## Crystals of space group R-3c compared by band gaps

We calculated the band gaps of 12 crystals of space group R-3c. The method was PBE, and the runs were done in GPAW 26.7.0. The atoms were not relaxed in these runs. That step had been done before, with r2SCAN. One column is different. The mean atomic mass comes from the formula, not from the calculations.

| crystal | band gap (eV) | mean atomic mass (u) |
|---|---|---|
| LiNbSe3 | 0.00 | 67.4 |
| LiBiSe3 | 0.00 | 90.6 |
| ZnCO3 | 3.73 | 25.1 |
| ZnCS3 | 0.55 | 34.7 |
| NbCuO3 | 0.33 | 40.9 |
| AgNO3 | 1.65 | 34.0 |
| CdSe3C | 0.28 | 72.3 |
| CdCO3 | 2.84 | 34.5 |
| NaNO3 | 3.09 | 17.0 |
| AgSbO3 | 0.00 | 55.5 |
| LiNO3 | 3.11 | 13.8 |
| TaAgO3 | 1.73 | 67.4 |

ZnCS3 and CdCO3 almost match in mean atomic mass: 34.7 u against 34.5 u. In band gap they differ clearly: 0.55 eV against 2.84 eV. Put the mean atomic mass next to the band gap. Where the mean atomic mass is higher, the band gap is mostly smaller. TaAgO3 and NbCuO3 break the pattern. The mean atomic mass of TaAgO3 is higher: 67.4 u against 40.9 u. But its band gap is larger: 1.73 eV against 0.33 eV. Look at the 8 crystals that contain oxygen. On average their band gap is 2.06 eV. For the rest it is 0.21 eV.